Properties of point defects in crystals that contain hafnium: distance to the site's neighbours and change in volume per atom

For 11 point defects in crystals that contain hafnium, the distance to the site's neighbours and change in volume per atom were calculated with PBE+D3(BJ), using GPAW 26.7.0, and are collected in the table.

```
crystal     crystal structure                                                                defect  mean distance to neighbours (Å)  change in volume (%)
ZrHf3SeS7                  Cm                                             V-doped, cell of 24 atoms                           2.4300                 -2.97
Hf5Se2S8                P-3m1                                            As-doped, cell of 45 atoms                           2.6792                 -0.99
Hf2TeSe3                P-3m1                                                              8.33% Nb                           2.6875                 -1.91
Hf3Se2S4                P-3m1                                            Sb-doped, cell of 36 atoms                           2.9337                  0.40
ZrHfSe4                 P-3m1                                             I-doped, cell of 36 atoms                           2.9762                  1.11
ZrHf3Se5S3               P3m1                                            Bi-doped, cell of 36 atoms                           2.8096                  1.75
Hf2TeSe2S                P3m1                                                                25% Cl                           2.6787                  0.08
HfPtSe4                 P-3m1                                            La-doped, cell of 24 atoms                           2.9057                  6.85
HfNbS4                   P2/m                                             V-doped, cell of 24 atoms                           2.4392                 -0.24
HfSe2               CdI2 type                                            Ta-doped, cell of 27 atoms                           2.6059                 -2.19
Hf2SeS3                  P3m1  Nb-doped, −1.5% biaxial strain in the (0001) plane, cell of 24 atoms                           2.4955                 -0.61
```

- The distance to the site's neighbours ranges from 2.4300 Å for V-doped ZrHf3SeS7 to 2.9762 Å for I-doped ZrHfSe4.
- In general, the distance to the site's neighbours is larger where the change in volume per atom is larger.
- One exception is given by V-doped HfNbS4 and Hf2TeSe3 with 8.33% Nb, with values of change in volume per atom of -0.24 % and -1.91 % and values of distance to the site's neighbours of 2.4392 Å and 2.6875 Å. Here the crystal with the larger change in volume per atom, V-doped HfNbS4, has the smaller distance to the site's neighbours.
- Against the tendency as well, a distance to the site's neighbours of 2.8096 Å is computed for Bi-doped ZrHf3Se5S3, which is smaller than the 2.9337 Å of Sb-doped Hf3Se2S4, although the change in volume per atom of Bi-doped ZrHf3Se5S3 (1.75 %) is larger than that of Sb-doped Hf3Se2S4 (0.40 %).